**Table of elastic constant C12 and elastic constant C13 for crystals that contain zinc**

The following table holds calculated values of the elastic constant C12 and elastic constant C13 for 11 crystals that contain zinc. The calculations were done with MACE-MPA-0 in MACE. The mean atomic mass is not a result of the calculations but follows directly from the formula.

```
crystal              C12 (GPa)  C13 (GPa)  mean atomic mass (u)
ZnCuSi2O6 (R3)          170.40         95                  28.1
Ti2ZnPt (P4/mmm)        141.92        113                  89.0
Mn4Zn3Au (P4/mmm)       105.96        100                  76.6
ZnPdRuPb (P4mm)          97.77         98                 120.0
Mg3ZnO4 (R-3m)           88.49         74                  25.3
ZnPb6Se7 (R-3m)          60.48         38                 133.0
Zn2SeO (P-4m2)           53.50         67                  56.4
MgZn4SeS4 (R3m)          49.63         37                  49.3
ZrZn4As2P2 (P4/mmm)      47.48         56                  62.7
ZnAlSbSe (R3m)           33.62         29                  73.3
Zn4Bi2S (P4/mmm)         24.77         20                 101.6
```

The elastic constant C12 is highest for ZnCuSi2O6 (170.40 GPa) and lowest for Zn4Bi2S (24.77 GPa). The elastic constant C13 and the elastic constant C12 broadly rise together: the crystals with a higher elastic constant C13 mostly have a higher elastic constant C12. An exception is seen with Mn4Zn3Au and ZnCuSi2O6: Mn4Zn3Au has the higher elastic constant C13 (100 GPa against 95 GPa), yet its elastic constant C12 (105.96 GPa) is lower than that of ZnCuSi2O6 (170.40 GPa). A mean elastic constant C12 of 49.31 GPa is found for the 4 crystals that contain selenium, compared with 96.68 GPa for the rest.